# Project table of crystals of space group P2/m that contain fluorine with band gap, formation energy and lattice parameter c

The table below lists the band gap, formation energy and lattice parameter c of 7 crystals of space group P2/m that contain fluorine, all calculated with PBE in VASP.

| crystal | band gap (eV) | formation energy (eV/atom) | c (Å) |
|---|---|---|---|
| ZnCo3F8 | 0.5 | -1.8747 | 9.47 |
| BaSiF6 | 1.8 | -2.6743 | 7.09 |
| BaSnF6 | 1.0 | -2.7526 | 7.67 |
| BaTiF6 | 1.4 | -3.2033 | 7.53 |
| NaLiSc2F8 | 6.0 | -3.5030 | 6.46 |
| LaScF6 | 4.8 | -3.8891 | 6.84 |
| LaLuF6 | 6.5 | -4.0831 | 7.01 |

Where the lattice parameter c is larger, the band gap is usually smaller. Take LaLuF6 (lattice parameter c 7.01 Å, band gap 6.5 eV) and NaLiSc2F8 (lattice parameter c 6.46 Å, band gap 6.0 eV). The first has the larger lattice parameter c, but its band gap is larger, which goes against the trend. The largest lattice parameter c belongs to ZnCo3F8, with 9.47 Å, and the smallest lattice parameter c to NaLiSc2F8, with 6.46 Å.